### Calculated distance to the site's neighbours and change in volume per atom of point defects in crystals that contain mercury

We calculated the distance to the site's neighbours and change in volume per atom of 16 point defects in crystals that contain mercury with r2SCAN, using VASP 6.6.1. The values are collected below.

\begin{tabular}{lrrrr}
\hline
crystal & crystal structure & defect & mean distance to neighbours (Å) & change in volume (\%) \\
\hline
Hg8Te7Se & Pmm2 & 12.5\% Al & 2.701 & -0.4 \\
CdHg5Te6 & P1 & 16.7\% Bi & 3.002 & -1.6 \\
CsHg2 & cubic Laves & Ba-doped, cell of 24 atoms & 3.873 & -2.2 \\
Zn3HgTe4 & P3m1 & 8.33\% Al & 2.679 & 1.1 \\
Hg4Se3S & P3m1 & As-doped, cell of 32 atoms & 2.560 & 0.3 \\
Cd3Hg2SeS4 & I-4m2 & Sb-doped, cell of 30 atoms & 2.642 & 2.1 \\
Cd3Hg3SeS5 & P3m1 & 20\% Bi & 2.914 & 5.9 \\
Hg4Te3Se & P-43m & As-doped, cell of 32 atoms & 2.579 & -0.7 \\
Cd2HgSeS2 & P3m1 & Bi-doped, cell of 24 atoms & 2.756 & 3.6 \\
Cd2HgTe2S & P3m1 & I-doped, cell of 24 atoms & 3.109 & 1.9 \\
HgSe & zinc blende & Au-doped, cell of 32 atoms & 2.568 & -1.1 \\
CdHgTeS & P3m1 & As-doped, cell of 32 atoms & 2.564 & 0.3 \\
LiHg & CsCl type & Y-doped, cell of 32 atoms & 3.043 & 4.0 \\
Hg5TeS4 & I-4m2 & 12.5\% As & 2.555 & 0.8 \\
HgTe & zinc blende & 6.25\% As & 2.578 & -1.7 \\
CdHg4S5 & Imm2 & 20\% As & 2.599 & 1.4 \\
\hline
\end{tabular}

At the two ends of the distance to the site's neighbours range are Ba-doped CsHg2, with 3.873 Å, and Hg5TeS4 with 12.5% As, with 2.555 Å. No clear trend connects the distance to the site's neighbours with the change in volume per atom here. CdHg5Te6 with 16.7% Bi and Y-doped LiHg have nearly the same distance to the site's neighbours (3.002 Å and 3.043 Å) but clearly different changes in volume per atom (−1.6 % and 4.0 %).